Crystals of four elements: effective electron mass and minimum direct gap

The effective electron mass and minimum direct gap given here for 10 crystals of four elements were obtained by calculation, using PW91 as implemented in GPAW 26.7.0. The geometries were not relaxed with the method used for the values here, but with PBEsol. The mean atomic mass depends only on the formula and is listed for reference, not as a calculated result.

```
crystal,mean atomic mass (u),electron mass (mₑ),minimum direct gap (eV)
Hg3PbTe2Se2 (Cm),152.76,0.14,0.5
GaInCu2O4 (P-3m1),46.95,0.47,1.1
Al2CdTe2Se2 (C2),82.79,0.19,1.6
HfTiSe2S2 (C2),74.74,1.31,1.7
Al2CuAgCl8 (P-4),42.41,1.11,2.4
ZrGe2SnO6 (I4mm),45.12,0.58,2.5
Mg4SiSnO8 (C2/m),26.57,0.34,3.1
ScAl2GaN4 (P3m1),28.08,0.95,3.2
Li2TaPO6 (R3),32.18,1.33,3.9
Ca2Mg2OF6 (Pmmn),23.52,0.52,4.8
```

- Ca2Mg2OF6 has the largest minimum direct gap in this set, 4.8 eV, while Hg3PbTe2Se2 has the smallest, 0.5 eV.
- Crystals with a higher mean atomic mass mostly have a smaller minimum direct gap, though not in every case.
- Compare Li2TaPO6 with Mg4SiSnO8. Although Li2TaPO6 has the higher mean atomic mass (32.18 u, against 26.57 u for Mg4SiSnO8), its minimum direct gap of 3.9 eV is larger than the 3.1 eV of Mg4SiSnO8.
- The mean minimum direct gap is 1.3 eV for the 3 crystals that contain selenium and 3.0 eV for all the others.